The following table reports calculated maximum shift of a host atom and outward shift of the neighbours for 11 point defects in crystals that contain silicon. The calculations were made with LDA, and VASP was used throughout.

| crystal | crystal structure | defect | max. shift of a host atom (Å) | mean outward shift of neighbours (Å) |
|---|---|---|---|---|
| Co3NiSi8 | Pm-3m | Co vacancy, cell of 23 atoms | 0.03 | −0.028 |
| SiGe | Pmma | Si-on-Ge antisite, cell of 32 atoms | 0.04 | −0.039 |
| SiGe2Sn | R3m | Ge-on-Si antisite (site 1 of 2), cell of 32 atoms | 0.04 | 0.035 |
| TiVSi4 | P2/c | V vacancy, cell of 23 atoms | 0.12 | −0.026 |
| ZnSiP2 | I-42d | Zn vacancy, cell of 31 atoms | 0.16 | −0.152 |
| Si3Ge4Sn | Pmm2 | Si-on-Sn antisite, cell of 32 atoms | 0.17 | −0.169 |
| VPt2Si3 | Pmc2_1 | Pt vacancy (next to 2 Pt, 5 Si and 3 V), cell of 23 atoms | 0.18 | −0.059 |
| Si2GeC | R3m | Ge-on-C antisite, cell of 28 atoms | 0.43 | 0.346 |
| SiGe9 | R3m | Ge vacancy (site 5 of 9), cell of 29 atoms | 0.45 | −0.424 |
| Si2Ge | P-3m1 | Ge vacancy, +1% biaxial strain in the (0001) plane, cell of 23 atoms | 0.45 | −0.213 |
| Si4Ge3Sn | Pmm2 | Ge vacancy (next to 2 Ge and 2 Sn), cell of 31 atoms | 0.59 | −0.468 |

The maximum shift of a host atom generally decreases as the outward shift of the neighbours increases. Where the outward shift of the neighbours is larger, the maximum shift of a host atom is for the most part smaller. The tendency does not hold for the Ge-on-C antisite in Si2GeC and the Si-on-Ge antisite in SiGe. With an outward shift of the neighbours of 0.346 Å, the Ge-on-C antisite in Si2GeC lies above the Si-on-Ge antisite in SiGe at −0.039 Å, yet the maximum shift of a host atom of the Ge-on-C antisite in Si2GeC is larger, with 0.43 Å against 0.04 Å. At the upper end of the range in outward shift of the neighbours stands the Ge-on-C antisite in Si2GeC, with 0.346 Å. At the lower end stands the Ge vacancy in Si4Ge3Sn, with −0.468 Å.